Below you will find 15 crystals that contain germanium, together with their mean nearest-neighbour distance and density. These numbers were calculated using GPAW and PBEsol. The mean atomic mass is fixed by the formula alone, so it does not depend on the calculations.

```
crystal             mean nearest-neighbour distance (Å)  density (g/cm³)  mean atomic mass (u)
Pd3PtGe4 (Pm)                                     2.484            10.50                100.61
V6HgGe (Pm-3)                                     2.390             8.64                 72.36
Cd3Ni4Ge3 (P2/m)                                  2.435             8.61                 78.99
HfTiGe2 (P4/mmm)                                  2.634             8.43                 92.90
Fe2GeSn (P-6m2)                                   2.515             8.04                 75.76
Ge2BiSbTe2Se3 (Cm)                                2.710             6.40                107.57
VGe2B (R3m)                                       2.274             6.28                 51.75
CdAg2GeSe4 (I-42m)                                2.480             5.79                 89.58
GeSn (Pm)                                         2.606             5.57                 95.67
CdGeAs2 (R3m)                                     2.473             5.43                 83.72
HfTi7Si7Ge (Pm)                                   2.492             5.42                 48.92
SiGe5N8 (I-4)                                     1.815             5.36                 35.95
Zn2SiGeAs4 (Ama2)                                 2.380             5.01                 66.40
SiGeO4 (I-4m2)                                    1.802             4.71                 27.45
MgGeSeC (R3m)                                     2.096             4.02                 46.98
```

In most cases, a crystal whose mean nearest-neighbour distance is larger also has a higher mean atomic mass. Compare HfTi7Si7Ge with Cd3Ni4Ge3. Although HfTi7Si7Ge has the larger mean nearest-neighbour distance of the two (2.492 Å and 2.435 Å), its mean atomic mass of 48.92 u is lower than the 78.99 u of Cd3Ni4Ge3. The largest mean nearest-neighbour distance in this table is that of Ge2BiSbTe2Se3, 2.710 Å, while the smallest is that of SiGeO4, 1.802 Å. Although CdGeAs2 and HfTi7Si7Ge are almost level in mean nearest-neighbour distance (2.473 Å against 2.492 Å), the mean atomic mass of CdGeAs2 is 83.72 u and that of HfTi7Si7Ge is 48.92 u. It is worth remembering that not all of these crystals need to be makeable, and calculations of this kind cannot tell us which are. Some exist only on paper.